**Calculated densities of states near the Fermi level for crystals that contain nickel**

The table holds calculated densities of states near the Fermi level. It covers 10 crystals that contain nickel. The calculations used LAK in VASP 6.6.1. The atomic positions and cells were relaxed with PBE before this step. Mean atomic mass comes from the chemical formula alone, not from the calculations.

```
crystal      structure  DOS within 0.2 eV of the Fermi level (states/eV per atom)  mean atomic mass (u)
Ni2Pt2Si3Ge         Pm                                                        0.3                    83
Ni3Cu3Sn2           Pm                                                        0.5                    76
NiAs2             Pnnm                                                        0.4                    70
TaNiSi4           F222                                                        0.6                    59
Fe2CoNi           P3m1                                                        0.7                    57
Ni3PdSi3Ge          Pm                                                        0.3                    55
CoNiSiGe          P2_1                                                        0.4                    55
Al6NiAg          P-6m2                                                        0.5                    41
Co2NiSi6        I4/mmm                                                        0.2                    38
Al4Ni             R-3m                                                        0.4                    33
```

There is no clear link between the mean atomic mass and the density of states near the Fermi level in these data. For the 5 crystals that contain silicon, the density of states near the Fermi level averages 0.4 states/eV per atom. The remaining crystals average 0.5 states/eV per atom. The density of states near the Fermi level is highest for Fe2CoNi, 0.7 states/eV per atom, and lowest for Co2NiSi6, 0.2 states/eV per atom.